### Table of density and mean nearest-neighbour distance for crystals of two elements

We calculated the density and mean nearest-neighbour distance of 15 crystals of two elements with PET-MAD-S 1.6. The runs were done in UPET. The table shows the results. The mean atomic mass comes from the formula, not from the calculations.

```
crystal              density (g/cm³)  mean nearest-neighbour distance (Å)  mean atomic mass (u)
WO3 (Pbca)                       7.0                                1.786                  58.0
Mo3C2 (P6_3/mmc)                 8.5                                2.097                  62.4
SiS2 (Fd-3m)                     1.3                                2.098                  30.7
Bi2O3 (Pccn)                     8.6                                2.116                  93.2
Sb2O3 (P4_2/mcm)                 6.6                                2.277                  58.3
ZnS (P6_3/mmc)                   4.2                                2.297                  48.7
MoP (Pnma)                       7.3                                2.441                  63.5
V3Ir (Pm-3n)                    10.7                                2.447                  86.3
Ni3Te4 (C2/m)                    7.9                                2.608                  98.1
NbAs (rock salt)                 7.6                                2.635                  83.9
AlMo3 (Immm)                     8.4                                2.648                  78.7
Ta2V (I4/mmm)                   13.7                                2.743                 137.6
PdPt (Imma)                     16.5                                2.772                 150.8
InCu (CsCl type)                 8.8                                2.799                  89.2
SrPd2 (cubic Laves)              8.2                                2.938                 100.2
```

The density ranges from 1.3 g/cm³ for SiS2 to 16.5 g/cm³ for PdPt. The mean atomic mass and the density tend to rise together. A higher mean atomic mass mostly goes with a higher density. The tendency does not hold for SrPd2 and V3Ir. The mean atomic mass of SrPd2 is higher (100.2 u, against 86.3 u for V3Ir). Its density is lower (8.2 g/cm³, against 10.7 g/cm³). SrPd2 has heavier atoms, yet it is less dense than V3Ir. The reason is that its atoms take up more room. The volume per atom is 20.2 Å³ for SrPd2 and 13.4 Å³ for V3Ir. Ni3Te4 and Mo3C2 are another exception. Ni3Te4 has the higher mean atomic mass (98.1 u against 62.4 u), but its density is lower: 7.9 g/cm³ against 8.5 g/cm³. Density is mean atomic mass divided by volume per atom. Ni3Te4 has heavier atoms than Mo3C2. But its volume per atom is 20.5 Å³, against 12.2 Å³. So Ni3Te4 is the less dense one.